This table gathers electron affinity, ionisation energy and band gap for 9 single layers. All of them came from r2SCAN calculations run in VASP 6.6.1. The structures used here had first been relaxed with r2SCAN+rVV10.

| crystal | electron affinity (eV) | ionisation energy (eV) | band gap (eV) |
|---|---|---|---|
| GeSnSb4Te8 | 4.16 | 4.8 | 0.6 |
| WMoTe4 | 3.77 | 4.9 | 1.2 |
| Tl2O | 3.83 | 5.0 | 1.2 |
| GeBi2Te4 | 4.14 | 5.3 | 1.2 |
| TlI | 2.17 | 5.4 | 3.2 |
| GeSnS3 | 3.60 | 5.8 | 2.2 |
| WS2 | 3.95 | 5.9 | 2.0 |
| Hg2MoO4 | 4.60 | 7.3 | 2.7 |
| CrCl3 | 4.89 | 7.4 | 2.5 |

Crystals with a higher ionisation energy mostly had a larger band gap as well. Not every pair followed this tendency. WS2 had the higher ionisation energy (5.9 eV against 5.4 eV for TlI), yet its band gap was smaller: 2.0 eV against 3.2 eV. The ionisation energy hardly separated GeBi2Te4 from TlI (5.3 eV against 5.4 eV). The band gap did, at 1.2 eV against 3.2 eV. The mean band gap was 1.0 eV for the 3 crystals that contain tellurium and 2.3 eV for the remainder.